## Bulk modulus and Young's modulus for a set of crystals of two elements

Below are the bulk modulus and Young's modulus of 14 crystals of two elements, all calculated in GPAW at the rSCAN level.

| crystal | bulk modulus (GPa) | Young's modulus (GPa) |
|---|---|---|
| RbI (rock salt) | 10.62 | 14.17 |
| TlBr (rock salt) | 19.67 | 17.55 |
| CuCl (zinc blende) | 58.20 | 24.75 |
| CuBr (zinc blende) | 49.26 | 30.99 |
| BaCl2 (fluorite) | 32.57 | 34.32 |
| CuI (zinc blende) | 42.95 | 40.88 |
| PbTe (rock salt) | 41.85 | 65.42 |
| LaZn (CsCl type) | 48.81 | 68.59 |
| InAs (zinc blende) | 56.79 | 74.63 |
| PbSe (rock salt) | 51.56 | 74.81 |
| InP (zinc blende) | 68.61 | 89.85 |
| GaP (R-3m) | 83.56 | 137.12 |
| GaP (zinc blende) | 91.84 | 140.43 |
| AlNi (CsCl type) | 176.25 | 206.44 |

The bulk modulus is highest for AlNi, at 176.25 GPa, and lowest for RbI, at 10.62 GPa. Where the bulk modulus is higher, the Young's modulus tends to be higher too.

CuCl goes against this: its bulk modulus is higher than that of PbTe (58.20 GPa against 41.85 GPa), yet its Young's modulus is lower (24.75 GPa against 65.42 GPa). A further exception concerns CuBr and CuI. Although the bulk modulus of CuBr is higher (49.26 GPa against 42.95 GPa), its Young's modulus is lower (30.99 GPa against 40.88 GPa). Going down the group, the bulk modulus falls throughout: CuCl 58.20 GPa, CuBr 49.26 GPa, CuI 42.95 GPa.